Calculated band gaps of crystals that contain sulfur

Calculations with PBE in PySCF 2.15.1 supply the band gaps of 8 crystals that contain sulfur, and these values make up the table below. The structures on which these results rest had been relaxed with PBE+D3(BJ) beforehand. The mean atomic mass is given for reference. It is determined by the formula rather than by the calculations.

| crystal | structure | band gap (eV) | mean atomic mass (u) |
|---|---|---|---|
| Pt3Se5S | R3 | 0.00 | 112.5 |
| PtTeS | P-6m2 | 0.00 | 118.2 |
| ReMoSe2S2 | P3m1 | 0.00 | 84.0 |
| ReMoTe3S | P3m1 | 0.00 | 116.2 |
| Mo4Te2Se3S3 | P3m1 | 0.25 | 81.0 |
| HfSn3SeS7 | P3m1 | 0.40 | 69.8 |
| WMo3S8 | Pmm2 | 0.79 | 60.7 |
| GaS | R-3m | 1.41 | 50.9 |

If we separate the 3 crystals that contain tellurium from the rest, we find a mean band gap of 0.08 eV for them and of 0.52 eV for the others. A general tendency may be observed here: the higher the mean atomic mass, the smaller, as a rule, the band gap.